### Results for crystals of four elements: volume per atom and density

Below are 11 crystals of four elements with their volume per atom and density, as calculated in CP2K 2026.2 with LDA.

\begin{tabular}{lrrr}
\hline
crystal & structure & volume per atom (Å³) & density (g/cm³) \\
\hline
Si5GeSnC3 & Cm & 13.901 & 4.39 \\
ZnCd2Br4F2 & P4/mmm & 26.250 & 4.55 \\
Al2Ga3InSb6 & P3m1 & 28.970 & 5.29 \\
Ti2As3P2I3 & Cm & 23.931 & 5.30 \\
Sn4TeSe3S4 & P3m1 & 23.723 & 5.64 \\
AlInBiP & R3m & 27.598 & 5.74 \\
Cd2SnSeS2 & Imm2 & 21.435 & 6.28 \\
YAlInN3 & I4mm & 11.794 & 6.40 \\
GeSnSb8Te14 & P2/m & 30.645 & 6.66 \\
ZnHg3Se2S2 & P3m1 & 24.782 & 7.45 \\
SnPbTeSe & P2\_1/m & 28.646 & 7.72 \\
\hline
\end{tabular}

We see no clear connection between the density and the volume per atom here. For reference, density equals mean atomic mass over volume per atom. If the mass is in u and the volume in Å³, a factor of 1.6605 converts the result to g/cm³. GeSnSb8Te14 comes out with the largest volume per atom, at 30.645 Å³, while YAlInN3 has the smallest volume per atom, at 11.794 Å³. Cd2SnSeS2 and YAlInN3 have nearly the same density (6.28 g/cm³ and 6.40 g/cm³), but clearly different volumes per atom (21.435 Å³ and 11.794 Å³).

Whether all of these crystals can be made is not something these calculations show, and a few of them exist only on paper.